**Volume per atom and formation energy of crystals of three elements**

These 9 crystals of three elements are listed with their volume per atom and formation energy, which we calculated with r2SCAN+rVV10+SOC in the unnamed plane-wave code. No calculation is needed for the mean atomic mass, since the formula fixes it.

```
crystal    structure  mean atomic mass (u)  volume per atom (Å³)  formation energy (eV/atom)
AgPd2Sn        P-6m2                 109.9                19.164                     -0.1638
GeSb2Te4         R3m                 118.1                31.559                     -0.0855
Ti4CN3        I4/mmm                  30.7                 9.584                     -1.8209
HgPb3Se4       P-43m                 142.3                36.419                     -0.2357
Hg3PbSe4       P-43m                 140.6                31.102                     -0.2254
TaNbP2           P-6                  84.0                17.930                     -0.5013
ZnSnS2         P-6m2                  62.1                27.414                     -0.5676
AgAu2Sn        P-6m2                 155.1                21.149                      0.0179
Pt3Te4Se2         R3                 139.3                23.654                     -0.3924
```

The formation energy spans from Ti4CN3, at -1.8209 eV/atom, to AgAu2Sn, at 0.0179 eV/atom. A higher formation energy usually comes with a higher mean atomic mass here, with some exceptions. Compare GeSb2Te4 and HgPb3Se4. The formation energy of GeSb2Te4 is higher (-0.0855 eV/atom against -0.2357 eV/atom), but its mean atomic mass is lower (118.1 u against 142.3 u).